Computed lattice parameter a and density for a set of crystals of space group P3_221

For 9 crystals of space group P3_221, we report the lattice parameter a and density as obtained from calculations with PET-OMat-S+D3(BJ), run in UPET. The mean atomic mass in the table is not a result of the calculations but follows directly from the chemical formula.

```
crystal	mean atomic mass (u)	a (Å)	density (g/cm³)
HgTe	164.09	4.502	8.95
HgO	108.29	3.657	10.67
TeSe	103.29	4.250	6.07
Se	78.97	4.175	5.18
SnO2	50.24	5.190	5.12
GeO2	34.88	4.989	4.22
S	32.06	4.264	2.32
TiO2	26.62	5.724	2.22
SiO2	20.03	4.921	2.63
```

As a rule, though not without exceptions, the crystals whose lattice parameter a is larger are those whose density is lower. Set against S, SnO2 breaks the pattern: with 5.190 Å its lattice parameter a is larger than the 4.264 Å of S, but with 5.12 g/cm³ its density is higher than the 2.32 g/cm³ of S.